**Results for crystals of space group P-6m2: elastic constant C11, elastic constant C12, Young's modulus and elastic constant C33**

Each row is one of 15 crystals of space group P-6m2. The columns hold the elastic constant C11, elastic constant C12, Young's modulus and elastic constant C33. We calculated them in CP2K 2026.2 with LDA.

\begin{tabular}{lrrrr}
\hline
crystal & C11 (GPa) & C12 (GPa) & Young's modulus (GPa) & C33 (GPa) \\
\hline
In3Br2Cl & 19.6 & 19 & 10.81 & 51.2 \\
InSe & 70.5 & 24 & 39.32 & 33.6 \\
SiSn & 131.5 & 39 & 105.23 & 152.4 \\
CrMoS4 & 245.3 & 61 & 113.96 & 64.1 \\
GaBP2 & 265.8 & 131 & 75.46 & 24.6 \\
BSb & 268.4 & 90 & 77.87 & 20.9 \\
Fe3Ge2 & 291.6 & 151 & 212.01 & 366.4 \\
ScAlIn2O6 & 291.8 & 170 & 200.62 & 296.9 \\
AlGaIn2O6 & 303.8 & 162 & 227.31 & 311.7 \\
BAs & 356.0 & 101 & 99.98 & 21.1 \\
GaB3P2N2 & 370.6 & 272 & 84.55 & 31.7 \\
AlBAsN & 406.3 & 139 & 119.51 & 34.3 \\
BP & 422.1 & 118 & 119.01 & 26.0 \\
ZrMoN2 & 517.7 & 219 & 374.66 & 487.8 \\
BN & 907.8 & 208 & 236.51 & 30.1 \\
\hline
\end{tabular}

The elastic constant C12 spans a range from 19 GPa for In3Br2Cl to 272 GPa for GaB3P2N2. In most cases a higher elastic constant C11 goes with a higher elastic constant C12. The tendency does not always hold. For BP the elastic constant C11 is 422.1 GPa, for ScAlIn2O6 it is 291.8 GPa. The elastic constant C12 of BP is 118 GPa, which is lower than the 170 GPa of ScAlIn2O6. The 4 crystals that contain nitrogen have a mean elastic constant C12 of 210 GPa. For the others the mean is 97 GPa.